Crystals of three elements and their formation energy and Fermi velocity

Calculations with rVV10 in Quantum ESPRESSO provided the formation energy and Fermi velocity for the 12 crystals of three elements in the following table. No calculation is needed for the mean atomic mass, which is determined by the formula.

| crystal | structure | formation energy (eV/atom) | mean atomic mass (u) | mean Fermi velocity (×10⁵ m/s) |
|---|---|---|---|---|
| TiWN | P3m1 | -0.76 | 81.9 | 4.980 |
| VWN2 | P-6m2 | -0.74 | 65.7 | 4.104 |
| Zr2HC | R-3m | -0.69 | 48.9 | 3.997 |
| Hf2HC | R-3m | -0.63 | 92.5 | 4.176 |
| NbGaN2 | P3m1 | -0.49 | 47.7 | 3.679 |
| TiWC | P3m1 | -0.44 | 81.2 | 2.232 |
| Li2CdGe | Heusler | -0.25 | 49.7 | 8.586 |
| SrSiP2 | P3m1 | -0.21 | 44.4 | 1.946 |
| Li2CdSi | Heusler | -0.12 | 38.6 | 7.962 |
| KMg2Ga | F-43m | 0.13 | 39.4 | 6.310 |
| SiPbBi2 | R3m | 0.35 | 163.3 | 6.540 |
| In2PN | P-6m2 | 0.67 | 68.7 | 2.252 |

No clear connection between formation energy and Fermi velocity appears in these data. The Fermi velocity ranges from 1.946 ×10⁵ m/s for SrSiP2 to 8.586 ×10⁵ m/s for Li2CdGe.